Films that contain bromine: calculated band gap and mean nearest-neighbour distance

Listed below are 12 films that contain bromine with their band gap and mean nearest-neighbour distance, all calculated with PBEsol in GPAW.

```json
[
  {"crystal": "Cs2Ag5Br7(110)", "crystal structure": "–", "film": "14 Å, Cs at the surface", "band gap (eV)": 0.0, "mean nearest-neighbour distance (Å)": 2.90},
  {"crystal": "NbSeBr(001)", "crystal structure": "F-43m", "film": "5.2 Å", "band gap (eV)": 0.0, "mean nearest-neighbour distance (Å)": 2.56},
  {"crystal": "Rb2Ag5Br7(110)", "crystal structure": "–", "film": "14 Å, Rb at the surface", "band gap (eV)": 0.8, "mean nearest-neighbour distance (Å)": 2.84},
  {"crystal": "Cs2PtBr6(110)", "crystal structure": "Fm-3m", "film": "15.0 Å", "band gap (eV)": 1.3, "mean nearest-neighbour distance (Å)": 2.74},
  {"crystal": "In2IBr(010)", "crystal structure": "Amm2", "film": "7.0 Å", "band gap (eV)": 1.4, "mean nearest-neighbour distance (Å)": 2.97},
  {"crystal": "CuAgBr2(11-20)", "crystal structure": "R3m", "film": "4.1 Å", "band gap (eV)": 1.4, "mean nearest-neighbour distance (Å)": 2.41},
  {"crystal": "AgBi2S3Br(010)", "crystal structure": "P2_1/m", "film": "4.0 Å", "band gap (eV)": 1.4, "mean nearest-neighbour distance (Å)": 2.49},
  {"crystal": "LiAlBr4(100)", "crystal structure": "Cmmm", "film": "8.4 Å", "band gap (eV)": 1.5, "mean nearest-neighbour distance (Å)": 2.42},
  {"crystal": "Tl2BrCl(11-20)", "crystal structure": "R-3m", "film": "6.8 Å", "band gap (eV)": 1.7, "mean nearest-neighbour distance (Å)": 3.11},
  {"crystal": "NaAgBrCl(11-20)", "crystal structure": "R3m", "film": "8.1 Å", "band gap (eV)": 2.3, "mean nearest-neighbour distance (Å)": 2.64},
  {"crystal": "CsBr(001)", "crystal structure": "rock salt", "film": "3.6 Å", "band gap (eV)": 4.2, "mean nearest-neighbour distance (Å)": 3.60},
  {"crystal": "CaBr2(001)", "crystal structure": "Pnnm", "film": "10.8 Å", "band gap (eV)": 4.4, "mean nearest-neighbour distance (Å)": 2.80}
]
```

Among all entries, CsBr(001) shows the largest mean nearest-neighbour distance (3.60 Å) and CuAgBr2(11-20) the smallest (2.41 Å). No clear relation between mean nearest-neighbour distance and band gap appears in this table. Close in mean nearest-neighbour distance, at 2.84 Å and 2.80 Å, the crystals Rb2Ag5Br7(110) and CaBr2(001) still differ markedly in band gap, with 0.8 eV and 4.4 eV.